For 9 crystals of space group P-6m2 that contain cadmium I have put together the density of states near the Fermi level and lattice parameter a below. None of these numbers are measured. They come from PBEsol calculations run in SIESTA.

```
crystal,DOS within 0.2 eV of the Fermi level (states/eV per atom),a (Å)
ZnCdPF,0.078,4.11
Cd2Cu2AsP,0.221,4.03
Cd3Te2Se,0.287,4.09
Li2CdPb,0.434,4.48
Li2CdSn,0.443,4.43
Li2CdGe,0.464,4.22
Li2CdSi,0.467,4.19
Y2In3Cd3,0.542,5.13
Sc4CdPb,1.369,5.01
```

The lattice parameter a is largest for Y2In3Cd3 (5.13 Å) and smallest for Cd2Cu2AsP (4.03 Å). On the whole, the lattice parameter a goes up with the density of states near the Fermi level: where the density of states near the Fermi level is higher, the lattice parameter a is mostly larger too. The tendency does not hold for Li2CdSi and Li2CdPb. Although Li2CdSi has a higher density of states near the Fermi level (0.467 states/eV per atom against 0.434 states/eV per atom), its lattice parameter a (4.19 Å) is smaller than that of Li2CdPb (4.48 Å). Look at Li2CdSi 4.19 Å, Li2CdGe 4.22 Å, Li2CdSn 4.43 Å, Li2CdPb 4.48 Å, where just one element goes down the periodic table within its group. The lattice parameter a increases throughout.